# Table of volumes per atom for crystals that contain molybdenum

This table holds calculated volumes per atom for 6 crystals that contain molybdenum. I ran the calculations in VASP at the revPBE+D4 level. Unlike the other columns, the mean atomic mass comes from the formula, not from the calculations.

```
crystal           volume per atom (Å³)  mean atomic mass (u)
MoTe2 (P6_3/mmc)                 23.76                   117
MoSe2 (P6_3/mmc)                 19.38                    85
MoS2 (R3m)                       16.66                    53
MoS2 (P-3m1)                     16.34                    53
MoS2 (P6_3/mmc)                  16.77                    53
MoSi2 (P6_222)                   12.95                    51
```

No crystal here has a volume per atom above that of MoTe2 (23.76 Å³) or below that of MoSi2 (12.95 Å³). I find that a higher mean atomic mass usually goes with a larger volume per atom here. For MoS2 (P6_3/mmc) 16.77 Å³, MoSe2 19.38 Å³, MoTe2 23.76 Å³, I find the volume per atom rising with each step down the group.